# Crystals that contain tin and their calculated maximum zone-centre phonon frequency without LO shift and Young's modulus

Listed below are the maximum zone-centre phonon frequency without LO shift and Young's modulus of 12 crystals that contain tin. The values were calculated with GPAW at the PBE level.

| crystal | structure | max. phonon at Γ, no LO shift (cm⁻¹) | Young's modulus (GPa) |
|---|---|---|---|
| Ge2SnTeSe2 | P3m1 | 179.5 | 53.16 |
| Ni2AuSn | Heusler | 186.0 | 71.70 |
| K2Sn2SbAs | P3m1 | 191.2 | 33.96 |
| Fe3Sn | Fm-3m | 243.7 | 107.70 |
| CsKSnCl6 | F-43m | 285.7 | 10.93 |
| SiGe3Sn2 | Cm | 356.2 | 86.25 |
| Si2GeSn | P-4m2 | 366.9 | 108.51 |
| SiSn | Pmma | 386.7 | 82.88 |
| SnC | zinc blende | 540.6 | 208.67 |
| SrSnO3 | cubic perovskite | 655.1 | 222.35 |
| CdMoSnO6 | P312 | 698.8 | 86.91 |
| TiGe2SnO6 | P4/mmm | 817.4 | 195.54 |

In most cases, the Young's modulus is higher where the maximum zone-centre phonon frequency without LO shift is higher. This tendency is not followed by CsKSnCl6 and Ni2AuSn. Although the maximum zone-centre phonon frequency without LO shift of CsKSnCl6 is higher (285.7 cm⁻¹ against 186.0 cm⁻¹), its Young's modulus of 10.93 GPa is lower than the 71.70 GPa of Ni2AuSn.